**Ionisation energy and minimum direct gap for a set of films that contain aluminium**

This table covers 7 films that contain aluminium. The ionisation energy and minimum direct gap shown for each were calculated with HSE03, with VASP as the code. All calculations start from structures relaxed with PBEsol.

| crystal | crystal structure | film | ionisation energy (eV) | minimum direct gap (eV) |
|---|---|---|---|---|
| Sc2Al3B5N10(11-20) | – | 7 Å, Sc at the surface | 3.5 | 2.2 |
| ScAlGaN3(110) | I4mm | 8.6 Å | 4.6 | 2.5 |
| Al2GaP2N(11-20) | P3m1 | 5.5 Å | 5.8 | 1.4 |
| Al3InN4(010) | Cm | 8.0 Å | 6.0 | 2.5 |
| AlInP2(11-20) | R3m | 4.0 Å | 6.1 | 2.7 |
| Al2AsP(11-20) | R3m | 3.9 Å | 6.2 | 2.7 |
| AlF3(10-10) | R-3c | 7.1 Å | 11.3 | 8.0 |

As a rule of thumb for this table, the higher the ionisation energy, the larger the minimum direct gap, although the trend is not strict. For Al2GaP2N(11-20) against Sc2Al3B5N10(11-20) it works the other way: the higher ionisation energy belongs to Al2GaP2N(11-20) (5.8 eV against 3.5 eV), but the minimum direct gap of Al2GaP2N(11-20) is smaller (1.4 eV against 2.2 eV). The 4 crystals that contain nitrogen have a mean minimum direct gap of 2.1 eV, compared with 4.5 eV for the others.